### Table of maximum gap near the Fermi level and substitution energy for point defects in crystals that contain tellurium

This table gives the maximum gap near the Fermi level and substitution energy of 14 point defects in crystals that contain tellurium as calculated with r2SCAN in VASP 6.6.1.

| crystal | crystal structure | defect | max. gap near the Fermi level (eV) | substitution energy (eV) |
|---|---|---|---|---|
| HgCdTe2 | P-4m2 | As-doped, cell of 32 atoms | 0.26 | 1.17 |
| Cu2GeTeS2 | Imm2 | P-doped, cell of 30 atoms | 0.29 | 1.02 |
| ZnCd2HgTe4 | P3m1 | Sb-doped, cell of 32 atoms | 0.50 | 1.07 |
| Cd5Te2SeS2 | R3m | I-doped, cell of 30 atoms | 0.56 | 0.97 |
| HgTe | P3_221 | As-doped, cell of 24 atoms | 0.63 | 1.04 |
| ZnTe | wurtzite | Ta-doped, cell of 36 atoms | 0.70 | 3.51 |
| GaTlTeSe | Ama2 | P-doped, cell of 32 atoms | 0.73 | 2.12 |
| GaAgTe2 | I-42d | Al-doped, cell of 32 atoms | 0.81 | -0.38 |
| CuPb2TeO6 | I4/m | N-doped, cell of 50 atoms | 0.82 | 4.75 |
| MnCd3Te4 | Pmm2 | Bi-doped, cell of 32 atoms | 0.87 | 2.04 |
| MgZnCd2Te4 | Amm2 | Bi-doped, cell of 32 atoms | 0.93 | 2.30 |
| ZnCd3Te4 | P-43m | Au-doped, cell of 32 atoms | 1.02 | 1.63 |
| Zn3CdTeS3 | P3m1 | Cl-doped, cell of 32 atoms | 1.16 | 0.29 |
| CdTe | wurtzite | Zn-doped, cell of 36 atoms | 1.22 | 0.07 |

No crystal here exceeds N-doped CuPb2TeO6 in substitution energy, which reaches 4.75 eV, and none falls below Al-doped GaAgTe2, which comes to -0.38 eV. Sorting by substitution energy does not put the maximum gap near the Fermi level values into any recognisable order. All defects considered here are neutral. Their energies refer to atoms exchanged with the pure elements.